Using VASP 6.6.1 with r2SCAN, we obtained the volume per atom and density of states near the Fermi level of 12 crystals of four elements, listed below. The mean atomic mass comes from the formula alone and needs no calculation.

```
crystal	structure	volume per atom (Å³)	mean atomic mass (u)	DOS within 0.2 eV of the Fermi level (states/eV per atom)
Ti4VCN4	Immm	9.4	31.0	0.5
TiNb3Mo2C3	P3m1	13.3	61.6	0.5
Sr2PdWO6	Fm-3m	13.4	56.1	0.3
Si3GeSnC3	P3m1	14.1	39.0	0.1
ScGe2BiO6	Amm2	14.4	49.5	0.4
ZrTiV2Si4	Pmm2	15.0	44.2	0.5
ZrHfRu4Si4	P4/mmm	15.4	78.6	0.4
ZrRu3Si2Ge2	Pm	15.9	74.5	0.4
CsLaNi4As4	C2/m	19.6	80.6	0.7
Ga3SbAs2P2	Cm	22.8	67.8	0.0
BaCaPd4Sb4	I4/mmm	24.5	109.0	0.3
InCuSnBi	P3m1	25.1	126.5	0.5
```

Crystals with a larger volume per atom tend to have a higher mean atomic mass as well. ZrTiV2Si4 and TiNb3Mo2C3 go against this trend: ZrTiV2Si4 has the larger volume per atom of the two (15.0 Å³ against 13.3 Å³), yet its mean atomic mass is lower (44.2 u against 61.6 u). We see the same departure for Ga3SbAs2P2 compared with ZrHfRu4Si4. The volume per atom is larger for Ga3SbAs2P2 (22.8 Å³ against 15.4 Å³), yet the mean atomic mass is lower for Ga3SbAs2P2 (67.8 u against 78.6 u).